Mean nearest-neighbour distance and band gap of crystals of space group R-3

We ran PBE calculations in SIESTA 5.4.2 for 7 crystals of space group R-3. The table shows the resulting mean nearest-neighbour distance and band gap.

<table>
<tr><th>crystal</th><th>mean nearest-neighbour distance (Å)</th><th>band gap (eV)</th></tr>
<tr><td>KSbO3</td><td>2.18</td><td>2.3</td></tr>
<tr><td>LaMg2SbO6</td><td>2.09</td><td>2.8</td></tr>
<tr><td>CuSnO3</td><td>2.08</td><td>0.0</td></tr>
<tr><td>LaZn2SbO6</td><td>2.08</td><td>2.5</td></tr>
<tr><td>LiSbF6</td><td>2.00</td><td>4.0</td></tr>
<tr><td>LiAsF6</td><td>1.83</td><td>4.5</td></tr>
<tr><td>LiPF6</td><td>1.70</td><td>7.3</td></tr>
</table>

Crystals with a larger band gap tend to have a smaller mean nearest-neighbour distance. The trend is not strict. For LaMg2SbO6 the band gap is 2.8 eV, for CuSnO3 it is 0.0 eV. So LaMg2SbO6 has the larger band gap. But the mean nearest-neighbour distance of LaMg2SbO6 (2.09 Å) is larger than that of CuSnO3 (2.08 Å). Take the 4 crystals that contain oxygen. On average, their band gap is 1.9 eV. The other crystals average 5.3 eV. LiPF6 has the largest band gap in the table, with 7.3 eV. CuSnO3 has the smallest band gap, with 0.0 eV.